For 6 crystals that contain manganese, the band gap and net spin moment per atom were calculated with LDA+U using GPAW. The values are given below. Prior to these calculations, the geometries were relaxed using another method, rev-vdW-DF2.

```json
[
  {"crystal": "MnPO3", "structure": "C2/m", "band gap (eV)": 2.8, "net moment per atom (μB)": 0.00},
  {"crystal": "MnPSe3", "structure": "C2/m", "band gap (eV)": 1.2, "net moment per atom (μB)": 0.00},
  {"crystal": "MnGeO3", "structure": "R-3", "band gap (eV)": 0.4, "net moment per atom (μB)": 0.60},
  {"crystal": "MnPTe3", "structure": "C2/m", "band gap (eV)": 0.0, "net moment per atom (μB)": 0.02},
  {"crystal": "MnGeO2", "structure": "P4mm", "band gap (eV)": 0.0, "net moment per atom (μB)": 1.11},
  {"crystal": "MnPS3", "structure": "C2/m", "band gap (eV)": 1.9, "net moment per atom (μB)": 0.00}
]
```

Where a crystal has a larger band gap than another, its net spin moment per atom is in most cases smaller. Exceptions exist, such as MnGeO3 compared with MnPTe3. The band gap of MnGeO3 (0.4 eV) is larger than that of MnPTe3 (0.0 eV), but its net spin moment per atom (0.60 μB) is larger than 0.02 μB. A mean net spin moment per atom of 0.57 μB is obtained for the 3 crystals that contain oxygen, compared with 0.01 μB for the others.